The following table gives calculated values for the minimum direct gap, surface energy relative to the bulk and H2, ionisation energy and electron affinity of 11 films with (001) faces that contain silicon. All values come from PBE calculations performed in GPAW.

| crystal | crystal structure | film | minimum direct gap (eV) | surface energy against bulk and H2 (J/m²) | ionisation energy (eV) | electron affinity (eV) |
|---|---|---|---|---|---|---|
| Si(001) | diamond | 9.5 Å, H-capped | 1.322 | 0.475 | 5.1 | 3.79 |
| Si2Ge(001) | C2/m | 4.5 Å, H-capped | 1.860 | 0.319 | 5.1 | 3.32 |
| SiGeSn2(001) | C2/m | 7.5 Å, H-capped | 0.793 | 0.684 | 4.9 | 4.11 |
| SiSn(001) | Pmma | 12.2 Å, H-capped | 0.300 | 0.836 | 4.5 | 4.15 |
| SiGe2Sn(001) | C2/m | 14.2 Å, H-capped | 0.595 | 0.504 | 4.5 | 4.07 |
| SiGe(001) | Pmma | 22.4 Å, H-capped | 0.719 | 0.685 | 4.5 | 3.83 |
| SiGe2(001) | Cmcm | 6.6 Å, H-capped | 0.798 | 0.222 | 4.6 | 3.80 |
| SiGe6(001) | C2/m | 9.2 Å, H-capped | 1.046 | 0.290 | 4.4 | 3.64 |
| Si3Ge(001) | Cmcm | 5.9 Å, H-capped | 1.520 | 0.169 | 4.8 | 3.30 |
| Si4Ge(001) | C2/m | 8.3 Å, H-capped | 1.599 | 0.395 | 5.0 | 3.54 |
| SiGe4(001) | C2/m | 16.5 Å, H-capped | 0.824 | 0.532 | 4.6 | 3.77 |

The minimum direct gap is largest for Si2Ge(001), with 1.860 eV, and smallest for SiSn(001), with 0.300 eV. As a rule, those crystals whose electron affinity is larger have a minimum direct gap that is smaller. Not every pair follows the trend. Si(001), whose electron affinity is larger than that of SiGe6(001) (3.79 eV versus 3.64 eV), has a minimum direct gap of 1.322 eV, which is larger than the 1.046 eV found for SiGe6(001).